### Results for crystals that contain hafnium: densities of states near the Fermi level

The values of densities of states near the Fermi level shown here for 9 crystals that contain hafnium were obtained from calculations with rev-vdW-DF2, run in VASP. The geometries of the crystals come from an earlier relaxation with PBE. The mean atomic mass is not a result of the calculations, but follows directly from the chemical formula.

| crystal | structure | DOS within 0.2 eV of the Fermi level (states/eV per atom) | mean atomic mass (u) |
|---|---|---|---|
| CaHfPN | R3m | 0.16 | 66 |
| HfN | rock salt | 0.31 | 96 |
| HfNbCN | R3m | 0.34 | 74 |
| Hf4Al2CN | P-3m1 | 0.37 | 99 |
| HfMoCN | R3m | 0.39 | 75 |
| ZrHfTa2Si4 | Pmm2 | 0.46 | 93 |
| HfTa2NbSi4 | Pmm2 | 0.47 | 93 |
| HfTa2VSi4 | Pmm2 | 0.48 | 88 |
| HfCrCN | R3m | 0.49 | 64 |

The highest density of states near the Fermi level in the table belongs to HfCrCN (0.49 states/eV per atom), the lowest to CaHfPN (0.16 states/eV per atom). Sorting the crystals by mean atomic mass does not bring any clear order into their densities of states near the Fermi level. Among the 3 crystals that contain tantalum, the density of states near the Fermi level averages 0.47 states/eV per atom. For the remaining crystals, the average is 0.34 states/eV per atom.